### Crystals with the rock-salt structure compared by Young's modulus, lattice parameter a, elastic constant C11 and bulk modulus

Below are MACE-MPA-0 values of Young's modulus, lattice parameter a, elastic constant C11 and bulk modulus for 9 crystals with the rock-salt structure, obtained with MACE 0.3.16.

```
crystal	Young's modulus (GPa)	a (Å)	C11 (GPa)	bulk modulus (GPa)
SiC	457.89	4.09	426.33	201.2
LaBi	77.44	6.68	114.43	48.7
GeO	105.13	4.79	275.52	181.3
KH	29.75	5.65	38.76	20.9
CdO	113.45	4.77	179.02	122.9
ZnTe	57.58	5.76	80.14	47.3
GaAs	91.72	5.33	156.13	74.5
SrO	139.23	5.20	167.42	86.2
NaCl	34.16	5.71	42.82	20.7
```

The lattice parameter a ranges from 4.09 Å for SiC to 6.68 Å for LaBi. Crystals with a larger lattice parameter a mostly have a lower bulk modulus. One departure: LaBi exceeds KH in lattice parameter a (6.68 Å against 5.65 Å), while its bulk modulus of 48.7 GPa is higher than the 20.9 GPa of KH.